Crystals of space group Pm and their Young's modulus, density and mean nearest-neighbour distance

The Young's modulus, density and mean nearest-neighbour distance given here for 8 crystals of space group Pm are calculated values, obtained with PET-OMat-S in UPET 0.3.1. The mean atomic mass is not a result of the calculations but follows from the chemical formula.

```
crystal      mean atomic mass (u)  Young's modulus (GPa)  density (g/cm³)  mean nearest-neighbour distance (Å)
Mg2ZnCdSe4                     68                     49              4.2                               2.5517
Cs3KAg2As2                    100                     15              4.5                               3.1273
Al2GaInSb4                     91                     61              4.7                               2.7144
Nb2Mo2SeS5                     62                    129              5.7                               2.4511
TaSi3Ge2C2                     54                    178              6.2                               2.0537
IrRu7Si6Ge2                    76                    257              9.0                               2.4527
Fe3CoNi4                       58                    250              9.0                               2.4421
TaNbVCN2                       61                    350              9.1                               2.0695
```

Values of Young's modulus extend from 15 GPa, calculated for Cs3KAg2As2, up to 350 GPa, calculated for TaNbVCN2. In most cases, the density is higher where the Young's modulus is higher. The tendency is not followed by Mg2ZnCdSe4 and Cs3KAg2As2. Although the Young's modulus of Mg2ZnCdSe4 is higher (49 GPa against 15 GPa), its density is lower than that of Cs3KAg2As2 (4.2 g/cm³ against 4.5 g/cm³).